### Computed volume per atom and density for crystals of space group C2/m that contain selenium

For 14 crystals of space group C2/m that contain selenium, we calculated the volume per atom and density with PBEsol, using SIESTA, and the results are collected in the table below. The mean atomic mass listed here is fixed by the formula and is therefore not an outcome of the calculations.

| crystal | volume per atom (Å³) | mean atomic mass (u) | density (g/cm³) |
|---|---|---|---|
| Pb5Te2Se3 | 30.9 | 152.81 | 8.21 |
| Cd3Pb9Te6Se4S2 | 29.3 | 139.48 | 7.92 |
| SnPb3Te2Se2 | 30.7 | 144.18 | 7.80 |
| Cd2Sn2Te3Se | 28.0 | 115.50 | 6.84 |
| Ti2TaNbSe8 | 21.6 | 83.45 | 6.42 |
| FeSe4 | 19.9 | 74.35 | 6.21 |
| Mn2CrSe3 | 18.0 | 66.46 | 6.14 |
| Ge3SnTe2Se2 | 25.4 | 93.72 | 6.12 |
| TiMo2SnSe8 | 22.6 | 82.52 | 6.07 |
| Sr4ScNbSe8 | 28.2 | 80.01 | 4.71 |
| Mg3ZnSe4 | 20.2 | 56.77 | 4.67 |
| Mg3Te2Se | 24.3 | 67.85 | 4.63 |
| Na2MgSnSe4 | 23.4 | 63.11 | 4.47 |
| Ca4ScNbSe8 | 26.3 | 66.42 | 4.20 |

In general, the mean atomic mass is higher where the volume per atom is larger, although the trend is not strict. Compare Ca4ScNbSe8 with Ti2TaNbSe8. The volume per atom is larger for Ca4ScNbSe8 (26.3 Å³ against 21.6 Å³), but the mean atomic mass of Ca4ScNbSe8 is lower (66.42 u against 83.45 u).

The values of the volume per atom span from 18.0 Å³, found for Mn2CrSe3, to 30.9 Å³, found for Pb5Te2Se3. Of the entries, 3 crystals contain lead, and their mean volume per atom is 30.3 Å³, whereas the remaining crystals average 23.4 Å³.

Calculations of this kind do not show whether all of these crystals can be made, and some of them exist only on paper.